The following band gap, ionisation energy and electron affinity values were obtained from SIESTA 5.4.2 calculations with vdW-DF-cx. The set comprised 9 films with (110) faces. Before these calculations, all structures were relaxed with PBEsol.

```
crystal        crystal structure    film  band gap (eV)  ionisation energy (eV)  electron affinity (eV)
BPC2(110)                 P222_1  14.3 Å           0.43                   5.128                    4.70
Ge2N2O(110)               Cmc2_1   4.9 Å           1.93                   6.571                    4.64
Cs2SnCl6(110)              Fm-3m  14.6 Å           2.57                   7.076                    4.51
HfSiO4(110)                F-43m  11.6 Å           0.89                   5.280                    4.39
SiGeO4(110)               C222_1  10.0 Å           3.80                   8.024                    4.22
SnPb4Se5(110)             I4/mmm  12.1 Å           0.79                   4.248                    3.46
Y2Sc3N5(110)              I4/mmm   4.7 Å           0.40                   2.819                    2.42
ZrHfO4(110)               I4_1/a   7.1 Å           3.50                   5.749                    2.25
BaLi4P2(110)            I4_1/amd   6.6 Å           1.17                   2.942                    1.77
```

A higher ionisation energy mostly went together with a larger band gap. The trend did not hold for BPC2(110) compared with BaLi4P2(110). Although BPC2(110) had the higher ionisation energy (5.128 eV versus 2.942 eV), its band gap (0.43 eV) was smaller than that of BaLi4P2(110) (1.17 eV). The 4 crystals that contain oxygen had a mean band gap of 2.53 eV, the others one of 1.07 eV.